Volume per atom, density and density of states near the Fermi level of crystals that contain tungsten

Here we turn to 8 crystals that contain tungsten. Their volume per atom, density and density of states near the Fermi level, as calculated with vdW-DF3-opt1 in Quantum ESPRESSO, are listed in the table that follows. The mean atomic mass in the table is not a result of the calculations but follows directly from the formula.

```
crystal,volume per atom (Å³),density (g/cm³),mean atomic mass (u),DOS within 0.2 eV of the Fermi level (states/eV per atom)
TaW2Ge6 (C222),15.360,11.82,109.38,0.4
IrW (Pmma),14.857,21.02,188.03,0.6
VW2 (I4/mmm),14.770,15.69,139.54,0.4
RuW (Pmma),14.662,16.13,142.45,1.0
CuW (Pmma),13.647,15.05,123.69,0.6
WSi2 (Fddd),13.515,9.83,80.00,0.3
NiW (Pmma),12.987,15.51,121.27,0.8
CoW (Pmma),12.751,15.81,121.39,0.8
```

The density is highest for IrW, where it reaches 21.02 g/cm³, and lowest for WSi2, where it comes to 9.83 g/cm³. We can see a general tendency here: where the mean atomic mass is higher, the density is mostly higher as well. The tendency does not hold for VW2 and CoW. With a higher mean atomic mass (139.54 u against 121.39 u), VW2 still has a lower density (15.69 g/cm³ against 15.81 g/cm³). The relation we use throughout is that density equals mean atomic mass divided by volume per atom. With the mass in u and the volume in Å³, the factor 1.6605 converts this to g/cm³.